Calculated change in volume per atom, density of states near the Fermi level and substitution energy of aluminium-doped crystals

r2SCAN+rVV10 calculations performed in the unnamed plane-wave code provide the change in volume per atom, density of states near the Fermi level and substitution energy of the 9 aluminium-doped crystals collected here.

```
crystal,crystal structure,defect,change in volume (%),DOS within 0.4 eV of the Fermi level (states/eV per atom),substitution energy (eV)
Fe,fcc,"Al-doped, cell of 27 atoms",0.119,0.8,-0.8
CoPdO2,R-3m,"Al-doped, cell of 28 atoms",0.151,0.2,-4.6
Ti2GaN,P6_3/mmc,"Al-doped, cell of 32 atoms",0.183,0.4,0.2
ThRh2Si2,I4/mmm,"Al-doped, cell of 25 atoms",0.806,0.5,0.5
Co,hcp,"Al-doped, cell of 36 atoms",1.000,0.8,-0.4
In2Ni3Se2,R-3m,"Al-doped, cell of 28 atoms",1.904,0.4,0.2
Ni2Si3,P6_3/mmc,"Al-doped, cell of 30 atoms",2.393,0.3,1.9
Co2B,I4/mcm,"Al-doped, cell of 24 atoms",4.595,0.7,1.7
Fe2B,I4/mcm,"Al-doped, cell of 24 atoms",5.053,0.5,1.9
```

With 5.053 %, Al-doped Fe2B has the largest change in volume per atom of all entries, whereas the change in volume per atom of Al-doped Fe, 0.119 %, is the smallest. A higher substitution energy is, for most entries, accompanied by a larger change in volume per atom. One exception concerns Al-doped Ti2GaN and Al-doped Co. The substitution energy is higher for Al-doped Ti2GaN (0.2 eV) than for Al-doped Co (-0.4 eV), whereas the change in volume per atom is smaller for Al-doped Ti2GaN (0.183 %) than for Al-doped Co (1.000 %).

The defects are neutral, and their energies refer to atoms exchanged with the pure elements.